The formation energy and volume per atom of crystals that contain silicon

The values in the table are the formation energy and volume per atom of 6 crystals that contain silicon, each calculated with PBEsol in VASP 6.6.1.

```
crystal               formation energy (eV/atom)  volume per atom (Å³)
Ni7Si4 (P-6m2)                            -0.551                11.149
CoNi2PdSi2Ge2 (Pmm2)                      -0.400                12.619
Hf3Si3N8 (P31c)                           -1.323                13.258
PdPt2RuSi2Ge2 (Pm)                        -0.599                15.047
Pd3PtSi2Ge2 (Pm)                          -0.582                15.288
Si7Pb3 (I-4m2)                             0.211                25.195
```

The volume per atom ranged from 11.149 Å³ for Ni7Si4 to 25.195 Å³ for Si7Pb3. Across these crystals, the formation energy and the volume per atom appeared to vary independently.